This entry collects band gap and effective electron mass of 10 crystals of three elements, each obtained with revPBE in SIESTA. Before these calculations, all structures had been relaxed with PBE.

| crystal | structure | band gap (eV) | electron mass (mₑ) |
|---|---|---|---|
| Ba2Ta2O7 | Fd-3m | 0.9 | 0.800 |
| CaMnTe2 | C2/m | 0.9 | 0.573 |
| Sr2Ta2O7 | Fd-3m | 1.5 | 0.751 |
| Ca2Ta2O7 | Fd-3m | 2.2 | 0.711 |
| MgGeO3 | C2/c | 2.6 | 0.357 |
| Ge2CO6 | C222 | 3.2 | 0.479 |
| Zr3HfO8 | P1 | 3.7 | 1.614 |
| ZrHf3O8 | P1 | 3.9 | 1.561 |
| CsRbI2 | R-3m | 4.1 | 0.351 |
| Si2CO6 | C222 | 6.1 | 0.634 |

Among these crystals, the largest effective electron mass belongs to Zr3HfO8 and the smallest effective electron mass to CsRbI2. Sorting by band gap does not bring the effective electron masses into any clear order. Along Ca2Ta2O7 0.711 mₑ, Sr2Ta2O7 0.751 mₑ, Ba2Ta2O7 0.800 mₑ, where only one element changes down its group, the effective electron mass rises at each step.